Here we turn to 8 crystals of space group P-4m2 that contain selenium. Their lattice parameters a, as calculated with PBE+D3(BJ) in GPAW, are listed in the table that follows. The column for the mean atomic mass requires no calculation, as it is given by the formula of each crystal.

| crystal | a (Å) | mean atomic mass (u) |
|---|---|---|
| Hg2TeSe | 4.514 | 151.9 |
| Pb2TeSe | 5.022 | 155.2 |
| VGaSe2S2 | 3.527 | 57.1 |
| Zn2TeSe | 4.158 | 84.3 |
| ZnCdSe2 | 4.133 | 83.9 |
| Zn2SeS | 3.898 | 60.4 |
| Cd2TeSe | 4.464 | 107.8 |
| InCuSe2 | 4.117 | 84.1 |

Of the crystals in the table, Pb2TeSe has the largest lattice parameter a, 5.022 Å, and VGaSe2S2 the smallest, 3.527 Å. We can see a general tendency here: where the mean atomic mass is higher, the lattice parameter a is mostly larger as well. The tendency does not hold for InCuSe2 and ZnCdSe2. With a higher mean atomic mass (84.1 u against 83.9 u), InCuSe2 still has a smaller lattice parameter a (4.117 Å against 4.133 Å).